### Crystals of space group P2/m that contain selenium compared by mean nearest-neighbour distance and lattice parameter b

This table gives the mean nearest-neighbour distance and lattice parameter b of 12 crystals of space group P2/m that contain selenium. The figures were calculated, using MACE-MPA-0 within MACE 0.3.16.

```
crystal      mean nearest-neighbour distance (Å)  b (Å)
Pb2TeSe                                   3.1681  4.527
Pb4Te2SeS                                 3.1231  4.489
ZnCdPb6Se8                                2.8555  4.374
Pb8SeS7                                   3.0107  4.275
Sn4Pb2Se3S3                               2.9899  4.265
MgZnPb6Se8                                2.9742  4.228
Ge4Te2SeS                                 2.8336  4.107
ZrHfNb2Se8                                2.7511  3.906
ScInTe2Se                                 2.8518  3.843
ScInSeS2                                  2.5958  3.694
ScInSeO2                                  2.1914  3.449
TaNb3Se8                                  2.5791  3.449
```

The lattice parameter b and the mean nearest-neighbour distance tend to rise together: a larger lattice parameter b mostly goes with a larger mean nearest-neighbour distance. Compare ZnCdPb6Se8 with Sn4Pb2Se3S3. The lattice parameter b is 4.374 Å for ZnCdPb6Se8 and 4.265 Å for Sn4Pb2Se3S3, so ZnCdPb6Se8 has the larger lattice parameter b, but its mean nearest-neighbour distance is smaller: 2.8555 Å against 2.9899 Å. For the mean nearest-neighbour distance, the extremes are Pb2TeSe (3.1681 Å) and ScInSeO2 (2.1914 Å), the former being the largest and the latter the smallest.

These results do not tell us which of the crystals can be made. Some of them exist only on paper.